Effective electron mass, effective hole mass and formation energy in a set of crystals that contain silver

Here are 11 crystals that contain silver. The columns show effective electron mass, effective hole mass and formation energy. These are calculated values. The method is PBE, and the program is GPAW.

| crystal | electron mass (mₑ) | hole mass (mₑ) | formation energy (eV/atom) |
|---|---|---|---|
| Na2InAgH4O4 (I-42m) | 0.60 | 0.25 | -0.9199 |
| RbAgI2 (P-3m1) | 0.26 | 1.01 | -0.8994 |
| K4AgAuAs2 (C2/m) | 0.42 | 1.54 | -0.4701 |
| CsAg3O2 (P-3m1) | 1.32 | 0.75 | -0.4289 |
| Cs4LiAgBi2 (C2/m) | 0.18 | 1.47 | -0.3938 |
| K4Ag2BiSb (Amm2) | 0.21 | 1.29 | -0.3841 |
| NaAg3Ge2S6 (P1) | 0.17 | 1.51 | -0.3814 |
| AgI (zinc blende) | 0.18 | 0.43 | -0.3690 |
| KAg3O2 (P-3m1) | 2.25 | 0.76 | -0.3640 |
| LiCuAgTeS3I (P1) | 0.40 | 0.67 | -0.3511 |
| Li3AgB4C4 (P2/m) | 0.27 | 0.34 | -0.1928 |

Among these crystals, Li3AgB4C4 has the highest formation energy. Na2InAgH4O4 has the lowest one. The effective hole mass and the formation energy show no clear relation in this table. 3 of the crystals contain lithium. Their mean formation energy is -0.3126 eV/atom. For the others it is -0.5271 eV/atom.